**Calculated elastic constant C12 and Young's modulus of crystals of space group P6_3/mmc**

The table lists 8 crystals of space group P6_3/mmc with their elastic constant C12 and Young's modulus. All values were calculated with PBEsol in VASP.

| crystal | C12 (GPa) | Young's modulus (GPa) |
|---|---|---|
| ZnMoN2 | 201 | 300.94 |
| ScAlO3 | 150 | 268.63 |
| SiGe | 47 | 137.40 |
| KHgSb | 32 | 37.13 |
| CaCd2 | 29 | 74.57 |
| RbTlTe2 | 27 | 14.53 |
| Cs2Te | 18 | 16.82 |
| Na3Bi | 15 | 26.80 |

In general, a higher elastic constant C12 goes with a higher Young's modulus. RbTlTe2 and Na3Bi go against this. RbTlTe2 has a higher elastic constant C12 (27 GPa against 15 GPa), yet its Young's modulus is lower (14.53 GPa against 26.80 GPa).